### Overview of crystals of four elements with calculated density and effective electron mass

We calculate the density and effective electron mass of 11 crystals of four elements with PBEsol, using VASP, and collect the values in the table below.

```
crystal      structure  density (g/cm³)  electron mass (mₑ)
LaLu3Y2O9           Cm            8.055                1.01
Cs2CdPbF6         R-3m            5.829                0.54
MgZnSn4O10        Amm2            5.721                0.24
AlGaCu2Se4      P222_1            5.227                0.07
AlGa3As3P          R3m            4.625                0.07
MgZn3HgS5          R3m            4.585                0.15
AlAgSeS            P-4            4.577                0.16
AlInSbP             Cm            4.549                0.13
LiCu2Ag2Cl5         Cm            4.182                0.37
Li4Al3GaO8          P1            3.092                0.46
CsNaH2O2            Pm            2.925                0.49
```

Of all entries, LaLu3Y2O9 reaches the highest density (8.055 g/cm³), while CsNaH2O2 shows the lowest (2.925 g/cm³). Across these crystals, knowing the density tells little about the effective electron mass.